**Density of states near the Fermi level, defect formation energy and maximum shift of a host atom of point defects in crystals that contain chromium**

Below are 13 point defects in crystals that contain chromium. For each, density of states near the Fermi level, defect formation energy and maximum shift of a host atom were calculated with PBEsol, using the unnamed code.

| crystal | crystal structure | defect | DOS within 0.4 eV of the Fermi level (states/eV per atom) | defect formation energy (eV) | max. shift of a host atom (Å) |
|---|---|---|---|---|---|
| CrB | Cmcm | Cr-on-B antisite, cell of 24 atoms | 0.67 | 3.58 | 0.1 |
| Cr2WP3 | P-6m2 | P vacancy (next to 6 Cr), cell of 23 atoms | 0.71 | 3.16 | 0.1 |
| MnCrO4 | Cmmm | O vacancy (next to 1 Cr and 2 Mn), cell of 23 atoms | 0.44 | 3.17 | 0.3 |
| HfCr2 | P6_3/mmc | Cr vacancy (site 1 of 2), cell of 35 atoms | 0.99 | 3.39 | 0.1 |
| CrAsP | C2/m | P-on-As antisite, cell of 36 atoms | 0.37 | -0.42 | 0.0 |
| Cr2FeO4 | spinel | Li interstitial, cell of 29 atoms | 0.26 | -0.18 | 0.9 |
| LaCrAsS | P4/nmm | La vacancy, cell of 31 atoms | 0.46 | 6.44 | 0.2 |
| Nb2Cr2CN | P2_1/m | Cr vacancy (next to 1 C), cell of 23 atoms | 0.51 | 3.33 | 0.1 |
| Cr3B2 | P4/mbm | Cr-on-B antisite, cell of 30 atoms | 0.75 | 4.96 | 0.2 |
| Cr2Tl | I4/mmm | Tl-on-Cr antisite, cell of 27 atoms | 0.94 | 3.41 | 0.2 |
| Cr5Te8 | C2/m | Cr interstitial, cell of 27 atoms | 0.46 | 0.95 | 0.1 |
| Cr4InAgSe8 | F-43m | Ag-on-Se antisite (next to 3 Cr and 1 In), cell of 28 atoms | 0.19 | 2.61 | 0.2 |
| Cr5P4I4 | P3m1 | I-on-Cr antisite (site 3 of 3), cell of 26 atoms | 0.38 | 2.88 | 0.8 |

The Cr vacancy in HfCr2 has the highest density of states near the Fermi level in the table, 0.99 states/eV per atom. The lowest density of states near the Fermi level belongs to the Ag-on-Se antisite in Cr4InAgSe8, with 0.19 states/eV per atom. Crystals with a higher defect formation energy mostly have a higher density of states near the Fermi level as well. Compare the La vacancy in LaCrAsS and the Cr vacancy in HfCr2. For the La vacancy in LaCrAsS, the defect formation energy is 6.44 eV, for the Cr vacancy in HfCr2 it is 3.39 eV. So the defect formation energy of the La vacancy in LaCrAsS is higher. But the density of states near the Fermi level of the La vacancy in LaCrAsS, 0.46 states/eV per atom, is lower than that of the Cr vacancy in HfCr2, 0.99 states/eV per atom. The defect formation energy is almost equal for the Cr vacancy in HfCr2 (3.39 eV) and the Cr vacancy in Nb2Cr2CN (3.33 eV). The density of states near the Fermi level is not: 0.99 states/eV per atom for the Cr vacancy in HfCr2, 0.51 states/eV per atom for the Cr vacancy in Nb2Cr2CN. Defect energies are given for neutral defects. Atoms are exchanged with the pure elements.